**A survey of crystals that contain scandium: computed minimum direct gaps**

Calculations with the unnamed plane-wave code at the HSE06+D3(BJ) level supply the minimum direct gaps of the 14 crystals that contain scandium assembled in the table. Structural relaxation preceded the calculations and was performed with PBEsol. Only the mean atomic mass is independent of the calculations, being determined by the formula alone.

```
crystal,minimum direct gap (eV),mean atomic mass (u)
YSc3InN5 (I4mm),1.19,40.9
Sc5AlN6 (C2/m),1.46,28.0
Sc4InN5 (C2/m),2.39,36.5
Sc3Ga2InN6 (Cm),2.63,39.4
Sc3AlN4 (R-3m),2.66,27.2
Sc3GaN4 (R-3m),2.75,32.6
Sc3InN4 (R-3m),2.84,38.2
ScNbO4 (P-4m2),3.59,33.6
ScAlN2 (P3m1),4.42,25.0
LuScO3 (R-3c),4.75,53.6
YScO3 (R-3c),4.95,36.4
ScTaO4 (Pnc2),5.23,48.3
ScAlO3 (R-3c),5.76,24.0
ScAl2GaO6 (Cm),5.86,26.5
```

At one end of the range of minimum direct gaps stands ScAl2GaO6 with 5.86 eV, at the other YSc3InN5 with 1.19 eV. Across the table, the minimum direct gap and the mean atomic mass appear largely unrelated. A similar minimum direct gap does not guarantee a similar mean atomic mass: Sc3Ga2InN6 and Sc3AlN4, with 2.63 eV and 2.66 eV, have mean atomic masses of 39.4 u and 27.2 u.